The Poisson's ratio and shear modulus below were calculated for 6 crystals that contain germanium with r2SCAN, using the unnamed code. Mean atomic mass is fixed by the formula and is not a result of the calculations.

| crystal | structure | mean atomic mass (u) | Poisson's ratio | shear modulus (GPa) |
|---|---|---|---|---|
| ZrGe2SnO8 | P-1 | 40 | 0.276 | 131.4 |
| BaSr2MgGe2O8 | P-3m1 | 44 | 0.247 | 61.3 |
| ZnGeP2 | P-4m2 | 50 | 0.233 | 55.1 |
| VMoSi2Ge2 | Aem2 | 58 | 0.177 | 147.3 |
| PdGe | Pnma | 90 | 0.331 | 52.0 |
| GePb4C3 | P-43m | 117 | 0.280 | 36.9 |

PdGe has the highest Poisson's ratio in the table, 0.331, and VMoSi2Ge2 the lowest Poisson's ratio, 0.177. In most cases, a crystal with a higher shear modulus has a lower Poisson's ratio. Compare ZrGe2SnO8 and ZnGeP2: the shear modulus of ZrGe2SnO8 is higher (131.4 GPa against 55.1 GPa), but its Poisson's ratio is higher (0.276 against 0.233).